**Bulk modulus, shear modulus and mean nearest-neighbour distance of crystals that contain aluminium**

The table below lists the bulk modulus, shear modulus and mean nearest-neighbour distance of 8 crystals that contain aluminium. All values were calculated with MACE-MPA-0+D3(BJ) in MACE 0.3.16.

```
crystal               bulk modulus (GPa)  shear modulus (GPa)  mean nearest-neighbour distance (Å)
AlGaAg2O4 (R-3m)                  155.30                 60.9                                2.008
AlGaIn3As5 (R3m)                   61.42                 23.0                                2.529
AlGa2In2Sb5 (R3m)                  50.10                 21.3                                2.700
Al2SbAs (R3m)                      69.95                 28.3                                2.499
Al4Ga2As3P3 (Pm)                   89.80                 38.8                                2.380
Y2AlGa2InN6 (P1)                  145.73                 52.2                                1.990
AlGa2In3As3P3 (P31c)               67.18                 28.5                                2.479
MgAlGa3CdO8 (R3m)                 166.94                 65.3                                1.973
```

Looking at the mean nearest-neighbour distance, the two ends of the range are AlGa2In2Sb5 with 2.700 Å and MgAlGa3CdO8 with 1.973 Å. Crystals with a higher shear modulus mostly have a smaller mean nearest-neighbour distance, although this is a tendency and not a strict rule. AlGaAg2O4 departs from this tendency: its shear modulus is higher than that of Y2AlGa2InN6 (60.9 GPa against 52.2 GPa), yet its mean nearest-neighbour distance is larger (2.008 Å against 1.990 Å).